### Table of ionisation energy and surface energy for films with (100) faces

The values in the table are computed ones: the ionisation energy and surface energy of 10 films with (100) faces, from PBEsol runs in GPAW.

```
crystal         crystal structure    film  ionisation energy (eV)  surface energy (J/m²)
AgIO4(100)                  I-42m  13.0 Å                     6.6                  0.114
Te8Se(100)                     C2  11.1 Å                     4.8                  0.200
HfO2(100)                  Pca2_1  10.5 Å                     3.9                  2.921
Cu2GeSe2S(100)             Cmc2_1   5.8 Å                     5.1                  0.268
Hf4P4C(100)                I4/mmm   9.1 Å                     4.5                  0.899
Mg3H2Cl4(100)              I4/mmm   7.3 Å                     7.4                  0.138
SiGeO4(100)                Pmn2_1   7.0 Å                     6.9                  2.530
MgGeO3(100)                  C2/m  21.3 Å                     6.6                  0.929
AgAuS(100)                   Cmcm   6.7 Å                     5.2                  0.391
AgAuTe(100)                  Cmcm   8.8 Å                     4.9                  0.089
```

The ionisation energy does not follow the surface energy in any clear way across these crystals.